**Calculated band gaps for crystals of space group P1**

We take 10 crystals of space group P1 and compare their band gaps, calculated with PBEsol using VASP 6.6.1. Mean atomic mass is read off the composition, so it is not a result of the runs.

| crystal | band gap (eV) | mean atomic mass (u) |
|---|---|---|
| MgBH5 | 3.5 | 6 |
| MgO | 4.5 | 20 |
| Si | 0.5 | 28 |
| TiSi16 | 0.0 | 29 |
| Si3Ge | 0.2 | 39 |
| Si3Ge5 | 0.1 | 56 |
| Ge | 0.0 | 73 |
| LaB2Sb3 | 0.0 | 88 |
| BBi | 0.0 | 110 |
| Tl | 0.0 | 204 |

Crystals with a higher mean atomic mass tend to have a smaller band gap, though not in every case. Compare Si3Ge5 and TiSi16. The mean atomic mass of Si3Ge5 is higher (56 u against 29 u), but its band gap is larger (0.1 eV against 0.0 eV).